### Work function and maximum atomic spin moment of single layers

The table lists the work function and maximum atomic spin moment of 11 single layers, calculated with r2SCAN in VASP. The calculations start from structures already relaxed with PBE.

```
crystal,work function (eV),max. spin moment of an atom (μB)
NiO,4.85,1.162
VPt2Te6,5.10,1.873
VPt2Se6,5.61,1.367
ZrVSe4,5.75,1.444
Ti2ReSn2Se10,5.77,1.001
HfVSe3S,5.84,1.448
VSnSe4,5.84,1.313
ZrTiMoS6,5.93,1.561
ZrTiVS6,6.13,1.167
VCrBr6,6.20,3.080
V2SnS6,6.21,1.206
```

The table reveals no clear link between the maximum atomic spin moment and the work function. NiO shows the smallest work function, 4.85 eV, and V2SnS6 the largest, 6.21 eV. NiO and ZrTiVS6 match closely in maximum atomic spin moment, 1.162 μB against 1.167 μB, but not in work function, 4.85 eV against 6.13 eV.